### Table of work function and density of states near the Fermi level: films with (0001) faces

This table holds calculated work function and density of states near the Fermi level for 8 films with (0001) faces. The calculations were done in GPAW at the PBE level. The calculations used structures that had first been relaxed with PBEsol.

| crystal | crystal structure | film | work function (eV) | DOS within 0.2 eV of the Fermi level (states/eV per atom) |
|---|---|---|---|---|
| Ti11Nb2(0001) | – | 12 Å, Nb at the surface | 3.37 | 1.009 |
| Ti(0001) | P6/mmm | 15.8 Å | 3.68 | 1.161 |
| Mg(0001) | hcp | 15.5 Å | 3.75 | 0.400 |
| ScZn3(0001) | P6_3/mmc | 4.3 Å | 4.25 | 1.073 |
| VSi2(0001) | P6_222 | 4.2 Å | 4.28 | 0.776 |
| NbSi2(0001) | P6_422 | 4.4 Å | 4.32 | 0.562 |
| HfCu2P2(0001) | P-3m1 | 12.1 Å | 4.44 | 0.166 |
| Cu(0001) | hcp | 12.5 Å | 4.84 | 0.331 |

Crystals with a larger work function mostly have a lower density of states near the Fermi level. One exception is VSi2(0001). Its work function is larger than that of Mg(0001) (4.28 eV against 3.75 eV), and still its density of states near the Fermi level, at 0.776 states/eV per atom, is higher than that of Mg(0001), at 0.400 states/eV per atom. No crystal in the table exceeds the work function of Cu(0001), which is 4.84 eV, and none falls below that of Ti11Nb2(0001), which is 3.37 eV.